**Lattice parameter a, elastic constant C33 and maximum zone-centre phonon frequency without LO shift for a set of crystals of space group P4/m**

The following table gives calculated values of lattice parameter a, elastic constant C33 and maximum zone-centre phonon frequency without LO shift for 10 crystals of space group P4/m. All values were obtained with PET-MAD-S 1.6 in UPET 0.3.1.

```
crystal    a (Å)  C33 (GPa)  max. phonon at Γ, no LO shift (cm⁻¹)
LuYP4C4     6.73        143                                1225.7
LuYAl4C4    6.46        106                                1066.0
Li2HfWO6    5.40        475                                 906.9
Li2WSiO6    5.03        474                                 905.0
Li2WGeO6    5.16        449                                 887.5
Li2TiWO6    5.27        453                                 887.1
Li2WPbO6    5.50        400                                 883.2
MgTi11Si8   6.66        187                                 444.7
Ta2Ga3      6.25        174                                 238.3
Na2CuSbI6   7.88         50                                 137.3
```

In general, the lattice parameter a decreases as the elastic constant C33 increases, although the correspondence is not strict. Li2HfWO6 departs from this trend. Its elastic constant C33 is higher than that of Li2WGeO6 (475 GPa against 449 GPa), yet its lattice parameter a is larger (5.40 Å against 5.16 Å). Separating out the 5 crystals that contain lithium gives a mean elastic constant C33 of 450 GPa for this group and 132 GPa for the others. Li2HfWO6 stands at the upper end of the range, with an elastic constant C33 of 475 GPa, and Na2CuSbI6 at the lower end, with 50 GPa.

Calculations of this kind do not establish whether all of these crystals can be made, and some of them exist only on paper.